## Calculated density of states near the Fermi level and formation energy of crystals of space group C2/m

Below you will find 18 crystals of space group C2/m, together with their density of states near the Fermi level and formation energy. These numbers were calculated using VASP 6.6.1 and PBE+D3(BJ). Only the mean atomic mass column was not calculated in this way: it is taken from the formula.

| crystal | DOS within 0.2 eV of the Fermi level (states/eV per atom) | formation energy (eV/atom) | mean atomic mass (u) |
|---|---|---|---|
| Sb4As3Br3 | 0.15 | -0.23 | 95 |
| InAg | 0.32 | 0.02 | 111 |
| HfTiSe4 | 0.21 | -1.21 | 90 |
| Ti2NbSe6 | 0.45 | -1.02 | 74 |
| ZrSnSe4 | 0.25 | -0.79 | 88 |
| TiTaSe2S2 | 0.42 | -1.13 | 75 |
| PdPtS2 | 0.55 | -0.26 | 91 |
| HfSnS4 | 0.07 | -1.05 | 71 |
| NbPt2Se6 | 0.61 | -0.40 | 106 |
| TaNb2Se6 | 0.44 | -0.83 | 93 |
| Ta2PdSe2S4 | 0.18 | -0.85 | 84 |
| TaPtSe4 | 0.55 | -0.45 | 115 |
| NbSbF8 | 0.26 | -2.58 | 37 |
| PtWS4 | 0.47 | -0.40 | 85 |
| YCI | 0.28 | -1.09 | 76 |
| HfSnSe4 | 0.24 | -0.80 | 102 |
| HfVSe4 | 0.48 | -0.95 | 91 |
| Nb2SnS6 | 0.23 | -0.86 | 55 |

The highest formation energy in this table is that of InAg, 0.02 eV/atom, while the lowest is that of NbSbF8, -2.58 eV/atom. The formation energy and the mean atomic mass tend to rise together in this table, although not without exception. Not every pair follows this. The mean atomic mass of Nb2SnS6 (55 u) is lower than that of HfTiSe4 (90 u), even though Nb2SnS6 has a higher formation energy, -0.86 eV/atom against -1.21 eV/atom. Comparing PtWS4 with TaNb2Se6 gives another counter-example. Of the two, PtWS4 has the higher formation energy, -0.40 eV/atom rather than -0.83 eV/atom, and yet the mean atomic mass of PtWS4, 85 u, is lower than the 93 u found for TaNb2Se6. Among the crystals in the table, 4 contain platinum. Their mean formation energy is -0.38 eV/atom, whereas the mean for the others is -0.95 eV/atom.